Films with (001) faces and their density of states near the Fermi level and work function

Below are 9 films with (001) faces. Their density of states near the Fermi level and work function were calculated with PBE+rVV10L. The program was VASP. Before these calculations, all structures were relaxed with PBE.

| crystal | crystal structure | film | DOS within 0.2 eV of the Fermi level (states/eV per atom) | work function (eV) |
|---|---|---|---|---|
| PdSe2(001) | Pa-3 | 12.5 Å | 0.45 | 4.98 |
| SrSi(001) | Cmcm | 16.2 Å | 0.29 | 2.85 |
| TiSi2(001) | Fddd | 4.3 Å | 0.79 | 4.02 |
| AlCo(001) | P2_13 | 9.2 Å | 1.21 | 4.59 |
| Al6Co2Cu4Pt3(001) | – | 13 Å, Co at the surface | 0.65 | 4.27 |
| TiN(001) | rock salt | 17.0 Å | 0.43 | 3.06 |
| LaB12(001) | Fm-3m | 11.4 Å | 0.22 | 4.85 |
| Fe(001) | bcc | 4.3 Å | 1.24 | 3.86 |
| Tc(001) | fcc | 15.5 Å | 1.16 | 4.64 |

The density of states near the Fermi level does not tell us much about the work function here.